## Crystals that contain vanadium compared by formation energy and maximum atomic spin moment

The formation energy and maximum atomic spin moment of 11 crystals that contain vanadium were calculated with PBE+U in VASP 6.6.1 and are gathered in the table that follows. No calculation lies behind the mean atomic mass, which is determined by the composition given in the formula.

| crystal | formation energy (eV/atom) | mean atomic mass (u) | max. spin moment of an atom (μB) |
|---|---|---|---|
| Li6V2O7 (C2/m) | -2.41 | 17.03 | 0.98 |
| CsVAs2O8 (C2/m) | -1.93 | 38.47 | 0.00 |
| V2CdCoO7 (Ima2) | -1.95 | 35.02 | 2.73 |
| Ca2V2CrO9 (P2_1) | -2.63 | 27.00 | 1.07 |
| Rb3V2NiO8 (P-3m1) | -2.08 | 38.93 | 1.81 |
| Na4VAuO5 (Cmcm) | -1.75 | 38.17 | 1.02 |
| BaLi2V2O7 (Cmcm) | -2.52 | 30.42 | 0.00 |
| K2VO3F (Pnma) | -2.56 | 28.02 | 0.00 |
| Rb2V4MnO13 (I4mm) | -2.23 | 31.88 | 2.74 |
| Ti2VPbO7 (P2_1/m) | -2.88 | 42.35 | 1.05 |
| Ca3VCoO6 (C2/c) | -2.77 | 29.65 | 2.68 |

Although Ca2V2CrO9 and Ti2VPbO7 are almost equal in maximum atomic spin moment (1.07 μB and 1.05 μB), they differ markedly in mean atomic mass (27.00 u and 42.35 u). Whatever the maximum atomic spin moment, the mean atomic mass varies without any evident dependence on it in this set. Calculations of this kind do not show whether all of these crystals can actually be made, and some of them exist only on paper.